For 8 crystals of space group Fm-3m that contain iodine, the table gives the formation energy, band gap and lattice parameter a as calculated with PBEsol in VASP. The formula gives the mean atomic mass, so no calculation enters it.

```
crystal,formation energy (eV/atom),band gap (eV),a (Å),mean atomic mass (u)
Na6I3N,-0.74,0.589,10.619,53
K2AuBiI6,-0.87,0.000,11.842,125
KPb2IO6,-0.94,2.281,8.450,68
K2LuAuI6,-1.19,0.703,11.714,121
K2LuCuI6,-1.24,1.337,11.446,108
K2LuAgI6,-1.29,2.019,11.720,112
Cs2LuAgI6,-1.39,2.010,11.779,131
K2PbIF6,-1.93,0.000,9.719,53
```

K2AuBiI6 shows the largest lattice parameter a in the table, at 11.842 Å, while KPb2IO6 has the smallest, at 8.450 Å. Crystals with a higher mean atomic mass mostly have a larger lattice parameter a as well. One departure is seen for KPb2IO6, whose mean atomic mass of 68 u is higher than the 53 u of Na6I3N, while its lattice parameter a of 8.450 Å is smaller than the 10.619 Å of Na6I3N. A mean lattice parameter a of 11.665 Å holds for the 4 crystals that contain lutetium, against 10.157 Å for the remaining ones.